For this report I calculated the density of states near the Fermi level and Fermi velocity of 8 elemental crystals with WC+SOC, using Elk, and the results are collected in the table. Before these calculations, I had relaxed the crystal structures with r2SCAN.

| crystal | DOS within 0.2 eV of the Fermi level (states/eV per atom) | mean Fermi velocity (×10⁵ m/s) |
|---|---|---|
| In (bcc) | 0.458 | 14.60 |
| Pt (bcc) | 1.027 | 5.75 |
| Sn (I4/mmm) | 0.559 | 14.45 |
| Ni (fcc) | 1.636 | 2.81 |
| Co (fcc) | 1.198 | 3.54 |
| Ti (hcp) | 1.172 | 2.44 |
| Pt (fcc) | 1.604 | 4.00 |
| Te (Pm-3m) | 0.578 | 14.17 |

As far as I can see, the density of states near the Fermi level tends to be lower where the Fermi velocity is higher, with some exceptions. An example that breaks the pattern is Pt (fcc) compared with Ti. Its Fermi velocity (4.00 ×10⁵ m/s) is higher than that of Ti (2.44 ×10⁵ m/s), and still its density of states near the Fermi level (1.604 states/eV per atom) is higher than the 1.172 states/eV per atom of Ti.